**Aluminium vacancies in crystals that contain antimony: calculated outward shift of the neighbours and maximum shift of a host atom**

For 7 aluminium vacancies in crystals that contain antimony, the outward shift of the neighbours and maximum shift of a host atom were calculated with PBE, using the unnamed plane-wave code, and are summarised in the table.

```
crystal,crystal structure,defect,mean outward shift of neighbours (Å),max. shift of a host atom (Å)
Al2SbAs,Cm,"Al vacancy (site 1 of 6), cell of 23 atoms",-0.2,0.3
Al2In2Sb3As,Pm,"Al vacancy (site 1 of 4), cell of 31 atoms",-0.3,0.5
GaAlSb2,C2/m,"Al vacancy, cell of 31 atoms",0.0,0.3
AlGaIn2Sb4,Cm,"Al vacancy, cell of 31 atoms",-0.3,0.4
Al3In2Sb5,R3m,"Al vacancy (site 3 of 3), cell of 29 atoms",-0.3,0.7
Al12SbAs9P2,Pm,"Al vacancy (site 6 of 9), cell of 23 atoms",-0.1,0.2
AlGa3Sb2P2,Cm,"Al vacancy, cell of 31 atoms",-0.2,0.4
```

The outward shift of the neighbours and the maximum shift of a host atom tend to move in opposite directions, a larger outward shift of the neighbours usually being accompanied by a smaller maximum shift of a host atom. The tendency does not hold for the Al vacancy in GaAlSb2 compared with the Al vacancy in Al12SbAs9P2. With outward shift of the neighbours values of 0.0 Å and -0.1 Å, their maximum shifts of a host atom are 0.3 Å and 0.2 Å, so the maximum shift of a host atom of the Al vacancy in GaAlSb2 is larger. Of the crystals listed, the Al vacancy in Al3In2Sb5 has the largest maximum shift of a host atom, at 0.7 Å, and the Al vacancy in Al12SbAs9P2 the smallest, at 0.2 Å.